For each of 11 films that contain carbon, the file records the electron affinity, minimum direct gap and ionisation energy as calculated with WC using SIESTA 5.4.2. Geometry relaxation was done separately with PBE, and the resulting structures were used as they stood.

| crystal | crystal structure | film | electron affinity (eV) | minimum direct gap (eV) | ionisation energy (eV) |
|---|---|---|---|---|---|
| HgSnCO(11-20) | R3m | 14.5 Å | 4.755 | 0.244 | 5.000 |
| In2CO(11-20) | R3m | 3.7 Å | 4.528 | 1.145 | 4.979 |
| Si2GeC(11-20) | R3m | 3.5 Å | 4.152 | 0.952 | 4.754 |
| Si2Ge2SnC(100) | Imm2 | 3.8 Å | 4.049 | 1.097 | 4.859 |
| Si4Ge2SnC3(11-20) | R3m | 3.5 Å | 4.043 | 0.656 | 4.614 |
| TiSiC2(11-20) | P3m1 | 6.4 Å | 3.509 | 0.868 | 4.352 |
| HfSiC2(11-20) | R3m | 6.6 Å | 2.803 | 0.802 | 3.558 |
| SiC(11-20) | wurtzite | 7.7 Å, H-capped | 2.185 | 2.975 | 5.160 |
| SnC(110) | zinc blende | 3.6 Å, H-capped | 1.895 | 3.452 | 4.977 |
| CaBe2CS(11-20) | P3m1 | 3.4 Å | 1.196 | 1.556 | 2.752 |
| KCaCO3F(11-20) | P-6m2 | 5.2 Å | 0.941 | 4.389 | 5.329 |

Sorting the table by minimum direct gap shows that the electron affinity is mostly smaller where the minimum direct gap is larger, though not in every case. In2CO(11-20) and HfSiC2(11-20) go against this tendency. The minimum direct gap of In2CO(11-20) is larger (1.145 eV compared with 0.802 eV), but its electron affinity, at 4.528 eV, is larger than the 2.803 eV of HfSiC2(11-20). Si2GeC(11-20) is a further exception: its minimum direct gap of 0.952 eV is larger than the 0.656 eV of Si4Ge2SnC3(11-20), yet its electron affinity of 4.152 eV is larger than that of Si4Ge2SnC3(11-20) (4.043 eV).